# Overview of band gaps in crystals of space group P-4m2

For 13 crystals of space group P-4m2, we calculated the band gaps with r2SCAN in GPAW 26.7.0, and the results are collected below. Structures were not relaxed in these runs but taken from a prior relaxation with PBEsol. The mean atomic mass is not a calculated result. It follows directly from the chemical formula.

| crystal | band gap (eV) | mean atomic mass (u) |
|---|---|---|
| SiC3 | 1.56 | 16.03 |
| TiGeO4 | 2.56 | 30.75 |
| Si2GeSnO8 | 4.14 | 31.29 |
| Ni2NCl | 0.00 | 41.71 |
| InAlN2 | 1.57 | 42.45 |
| Si3Sn | 0.38 | 50.74 |
| ZrHfO4 | 4.85 | 55.62 |
| ZrTiSe4 | 0.24 | 75.83 |
| TaSnC2 | 0.00 | 80.92 |
| Cu7Ag2Au3 | 0.00 | 104.29 |
| Mn2Co3Au3 | 0.00 | 109.70 |
| W7Mo | 0.00 | 172.85 |
| TaW7 | 0.00 | 183.48 |

Taking only the 3 crystals that contain oxygen, the mean band gap is 3.85 eV. For the others it is 0.38 eV. On the whole, crystals with a higher mean atomic mass have a smaller band gap, though the trend is not strict. Comparing ZrHfO4 and SiC3 shows an exception. The mean atomic mass is higher for ZrHfO4 (55.62 u) than for SiC3 (16.03 u). The band gap, however, is larger for ZrHfO4 (4.85 eV) than for SiC3 (1.56 eV). Another counter-example: although ZrTiSe4 has a higher mean atomic mass than Ni2NCl (75.83 u and 41.71 u respectively), its band gap is larger, at 0.24 eV compared with 0.00 eV.